### Computed bulk modulus, volume per atom and formation energy of selected crystals of space group Pm-3m

The table lists the bulk modulus, volume per atom and formation energy of 11 crystals of space group Pm-3m, calculated with SevenNet-l3i5 in SevenNet 0.13.0.

| crystal | bulk modulus (GPa) | volume per atom (Å³) | formation energy (eV/atom) |
|---|---|---|---|
| Li12AgHg3 | 21.2 | 17.5 | -0.2527 |
| La3YO | 53.7 | 28.2 | -1.1075 |
| La3ZrO | 62.3 | 26.3 | -1.0006 |
| Zn3PbS4 | 74.8 | 19.6 | -0.3665 |
| Y4PSe3 | 84.3 | 23.8 | -1.7766 |
| Ca3ZnO4 | 117.5 | 13.2 | -2.4863 |
| Mg3ZnO4 | 153.7 | 9.8 | -2.3545 |
| Ce3ZrO8 | 187.8 | 13.0 | -3.3940 |
| TiIn3N4 | 193.6 | 12.1 | -0.0228 |
| CoRu2Sn | 206.5 | 14.6 | 0.1423 |
| VNi3N | 238.8 | 10.4 | 0.0317 |

In most cases, the bulk modulus is lower where the volume per atom is larger. Comparing CoRu2Sn with Mg3ZnO4 gives a counterexample. The volume per atom of CoRu2Sn (14.6 Å³) exceeds that of Mg3ZnO4 (9.8 Å³), while the bulk modulus of CoRu2Sn (206.5 GPa) is higher than that of Mg3ZnO4 (153.7 GPa). The bulk modulus ranges from 21.2 GPa for Li12AgHg3 to 238.8 GPa for VNi3N.